### Table of formation energy, lattice parameter a and maximum zone-centre phonon frequency without LO shift for crystals with the Heusler structure that contain silver

Below are the formation energy, lattice parameter a and maximum zone-centre phonon frequency without LO shift of 11 crystals with the Heusler structure that contain silver. They were calculated, not measured. The method was PBEsol, and the program was Quantum ESPRESSO. Unlike the other columns, the mean atomic mass is fixed by the formula.

```
crystal	formation energy (eV/atom)	mean atomic mass (u)	a (Å)	max. phonon at Γ, no LO shift (cm⁻¹)
YAg2Sn	-0.43	105.8	6.89	158.6
NbAgRu2	0.21	100.7	6.23	203.9
TiInAg2	-0.06	94.6	6.54	181.2
ZrZnAg2	-0.13	93.1	6.50	185.9
Ni2AgSn	-0.08	86.0	6.08	211.3
Ca2AgSb	-0.70	77.4	7.43	174.8
MgZnAg2	-0.17	76.4	6.37	248.7
Ni2AgGe	-0.04	74.5	5.88	229.1
Mg2AgSb	-0.15	69.6	6.94	195.9
Ni2AgSi	-0.12	63.3	5.79	250.5
Al2CuAg	-0.03	56.3	6.15	239.4
```

No crystal in the table exceeds the maximum zone-centre phonon frequency without LO shift of Ni2AgSi, which is 250.5 cm⁻¹. None falls below that of YAg2Sn, which is 158.6 cm⁻¹. In most pairs of crystals, the one with the higher maximum zone-centre phonon frequency without LO shift has the smaller lattice parameter a. MgZnAg2 does not fit this pattern when set beside Ni2AgSn. Its maximum zone-centre phonon frequency without LO shift is higher, 248.7 cm⁻¹ against 211.3 cm⁻¹. Its lattice parameter a is larger, 6.37 Å against 6.08 Å. The tendency also fails for Mg2AgSb relative to TiInAg2. Here Mg2AgSb is the crystal with the higher maximum zone-centre phonon frequency without LO shift, 195.9 cm⁻¹ as opposed to 181.2 cm⁻¹. Its lattice parameter a, however, is larger than that of TiInAg2, with 6.94 Å as opposed to 6.54 Å. The series Ni2AgSi 250.5 cm⁻¹, Ni2AgGe 229.1 cm⁻¹, Ni2AgSn 211.3 cm⁻¹ follows one group of the periodic table downward. Each step lowers the maximum zone-centre phonon frequency without LO shift. The 3 crystals that contain nickel have a mean maximum zone-centre phonon frequency without LO shift of 230.3 cm⁻¹. The others have a mean of 198.6 cm⁻¹.